# Crystals that contain scandium compared by effective hole mass, effective electron mass and minimum direct gap

For 9 crystals that contain scandium, effective hole mass, effective electron mass and minimum direct gap were calculated with r2SCAN, using VASP 6.6.1. The results are collected below. All structures were taken from an earlier relaxation with PBEsol.

| crystal | structure | hole mass (mₑ) | electron mass (mₑ) | minimum direct gap (eV) |
|---|---|---|---|---|
| Y2Sc2InN5 | R3m | 0.4 | 0.4 | 1.6 |
| ScGaInN3 | P3m1 | 0.7 | 0.4 | 2.3 |
| YSc2Al2N5 | R-3m | 0.5 | 0.3 | 1.9 |
| ScAl2InN4 | R3m | 0.7 | 0.6 | 2.9 |
| MgSc2Se4 | spinel | 0.5 | 0.5 | 1.5 |
| Sc2BiBrO4 | P4/mmm | 1.3 | 0.9 | 2.7 |
| YSc2In2N5 | R3m | 0.4 | 0.6 | 2.1 |
| ScAl5N6 | P3m1 | 1.5 | 1.0 | 3.4 |
| ScAlGa2S6 | R3 | 0.9 | 0.6 | 2.1 |

The largest minimum direct gap belongs to ScAl5N6 with 3.4 eV, the smallest minimum direct gap to MgSc2Se4 with 1.5 eV. A larger minimum direct gap tends to come with a larger effective hole mass.

The trend does not always hold. YSc2In2N5 has a larger minimum direct gap than MgSc2Se4 (2.1 eV against 1.5 eV), yet its effective hole mass is smaller: 0.4 mₑ compared with 0.5 mₑ. Crystals that contain yttrium, 3 in number, average 1.9 eV in minimum direct gap, compared with 2.5 eV for the rest.